Below are the mean nearest-neighbour distance and density of states near the Fermi level of 8 crystals that contain tellurium. All values come from calculations with MS2 in GPAW.

```
crystal     structure  mean nearest-neighbour distance (Å)  DOS within 0.2 eV of the Fermi level (states/eV per atom)
Cd3Te2Se        P-3m1                               2.9214                                                      0.324
ZnTe        rock salt                               2.8160                                                      0.469
Mn2TeSe        P4/mmm                               2.7942                                                      0.297
PdTe        NiAs type                               2.7755                                                      0.499
PdTe        rock salt                               2.7487                                                      0.575
AgTe      zinc blende                               2.6801                                                      0.788
Cu2TeSe         P-6m2                               2.5977                                                      0.512
PdTe      zinc blende                               2.5699                                                      0.777
```

With 0.788 states/eV per atom, the density of states near the Fermi level of AgTe is the highest in the table. The density of states near the Fermi level of Mn2TeSe, 0.297 states/eV per atom, is the lowest. There is a general trend in the table. When the mean nearest-neighbour distance is larger, the density of states near the Fermi level is in most cases lower. Compare Cd3Te2Se with Mn2TeSe: the mean nearest-neighbour distance is larger for Cd3Te2Se (2.9214 Å) than for Mn2TeSe (2.7942 Å), while the density of states near the Fermi level of Cd3Te2Se (0.324 states/eV per atom) is higher than that of Mn2TeSe (0.297 states/eV per atom). This is an exception to the tendency.